Data on surface energy and mean nearest-neighbour distance for films that contain phosphorus

For each of 12 films that contain phosphorus, the table gives surface energy and mean nearest-neighbour distance. The values come from calculations with MACE-MPA-0, carried out in MACE 0.3.16.

| crystal | crystal structure | film | surface energy (J/m²) | mean nearest-neighbour distance (Å) |
|---|---|---|---|---|
| GaNi7P2(100) | I4/mmm | 3.6 Å | 1.7 | 2.24 |
| PtP2(001) | Pa-3 | 8.6 Å | 1.2 | 2.25 |
| TaP4(001) | C2/c | 11.1 Å | 1.0 | 2.26 |
| AlB2P3(110) | Cmc2_1 | 10.3 Å | 0.8 | 2.01 |
| Al4GaP5(100) | I-4m2 | 5.8 Å | 0.8 | 2.33 |
| MnP4(010) | P-1 | 16.1 Å | 0.8 | 2.20 |
| GaP(110) | zinc blende | 7.7 Å | 0.7 | 2.35 |
| AlGa2P3(11-20) | P3m1 | 3.9 Å | 0.7 | 2.31 |
| InP(110) | zinc blende | 6.3 Å | 0.6 | 2.54 |
| SrCd2SbP(11-20) | P3m1 | 9.0 Å | 0.5 | 2.79 |
| Ga2In2BiP3(010) | Cm | 8.2 Å | 0.4 | 2.47 |
| In3SbAsP(11-20) | P3m1 | 8.7 Å | 0.4 | 2.63 |

GaNi7P2(100) and TaP4(001) have nearly the same mean nearest-neighbour distance (2.24 Å and 2.26 Å), but their surface energy differs clearly: 1.7 J/m² and 1.0 J/m². Crystals with a larger mean nearest-neighbour distance tend to have a lower surface energy.

The tendency does not hold in every case. Compare PtP2(001) and AlB2P3(110): the former has the larger mean nearest-neighbour distance (2.25 Å against 2.01 Å), but its surface energy is higher (1.2 J/m² against 0.8 J/m²). Averaged over the 3 crystals that contain indium, the surface energy is 0.5 J/m². Over the others it is 0.9 J/m².